Crystals of space group I4/m that contain oxygen: calculated effective electron mass and volume per atom

Each of the 14 crystals of space group I4/m that contain oxygen in the table was calculated with PBEsol in VASP, and the columns give the resulting effective electron mass and volume per atom.

| crystal | electron mass (mₑ) | volume per atom (Å³) |
|---|---|---|
| Sr2MgWO6 | 1.2 | 12.300 |
| Lu2ScAlO6 | 0.9 | 10.864 |
| Sr2LaNbO6 | 0.9 | 14.931 |
| Ca2NbBiO6 | 0.6 | 13.912 |
| Lu2AlBiO6 | 0.5 | 12.529 |
| Ba2HfPbO6 | 0.4 | 14.838 |
| Sr2HfSnO6 | 0.4 | 13.346 |
| Lu2YAlO6 | 0.4 | 11.793 |
| Sr2ZnTeO6 | 0.3 | 12.550 |
| MoTeO6 | 0.3 | 13.070 |
| Ba2SnPbO6 | 0.3 | 14.841 |
| TaInPb2O6 | 0.3 | 13.559 |
| Sr2SnPbO6 | 0.3 | 13.998 |
| Ca2SnPbO6 | 0.2 | 13.290 |

Of all entries, Sr2LaNbO6 has the largest volume per atom, 14.931 Å³, and Lu2ScAlO6 the smallest, 10.864 Å³. No clear tendency links the volume per atom of these crystals to their effective electron mass. Averaged over the 3 crystals that contain lutetium, the volume per atom is 11.729 Å³, compared with 13.694 Å³ for the rest. Down one group, with everything else unchanged, the volume per atom rises throughout: Ca2SnPbO6 13.290 Å³, Sr2SnPbO6 13.998 Å³, Ba2SnPbO6 14.841 Å³.